Results for crystals that contain bismuth, formation energy, density and mean nearest-neighbour distance

For 15 crystals that contain bismuth, the formation energy, density and mean nearest-neighbour distance were computed with r2SCAN in the unnamed code. The table shows them.

| crystal | structure | formation energy (eV/atom) | density (g/cm³) | mean nearest-neighbour distance (Å) |
|---|---|---|---|---|
| AuBi2Sb2 | Aea2 | 0.1290 | 9.890 | 2.8494 |
| Bi2TeO2 | I4/mmm | -0.9518 | 9.427 | 2.5610 |
| LaZnAuBi2 | P3m1 | -0.5238 | 9.108 | 2.8472 |
| Bi5Sb3 | R3m | -0.0038 | 8.371 | 3.0055 |
| AgSnBi | R-3m | 0.0839 | 8.193 | 2.8493 |
| NbBiO4 | Cmc2_1 | -2.2793 | 7.282 | 2.0140 |
| ScBiO3 | R32 | -2.4492 | 7.165 | 2.1676 |
| CaBi2O6 | Pmn2_1 | -1.3704 | 7.111 | 2.1166 |
| BiTeF | P6_3mc | -1.2043 | 7.041 | 2.6990 |
| Cd2Bi2O7 | C2/m | -0.9224 | 6.883 | 2.0503 |
| Ga4CdBi4S | R3m | -0.1576 | 6.797 | 2.6455 |
| Ba3Sr3GaBiO2 | P-4m2 | -1.5423 | 5.538 | 2.8205 |
| NaBiS2 | I4_1/amd | -0.8720 | 5.254 | 2.8175 |
| Ca6PbBiN2 | Fm-3m | -1.0643 | 4.856 | 2.6484 |
| K3Na3Bi2 | P-6m2 | -0.4681 | 3.280 | 3.4022 |

- K3Na3Bi2 has the largest mean nearest-neighbour distance in the table (3.4022 Å). The smallest mean nearest-neighbour distance belongs to NbBiO4 (2.0140 Å).
- There is a tendency for the formation energy to be higher in crystals whose mean nearest-neighbour distance is larger.
- Ba3Sr3GaBiO2 and Cd2Bi2O7 go against this. The mean nearest-neighbour distance of Ba3Sr3GaBiO2 is larger (2.8205 Å against 2.0503 Å), but its formation energy is lower (-1.5423 eV/atom against -0.9224 eV/atom).
- NbBiO4 and Cd2Bi2O7 show that a similar mean nearest-neighbour distance need not mean a similar formation energy: 2.0140 Å and 2.0503 Å, but -2.2793 eV/atom and -0.9224 eV/atom.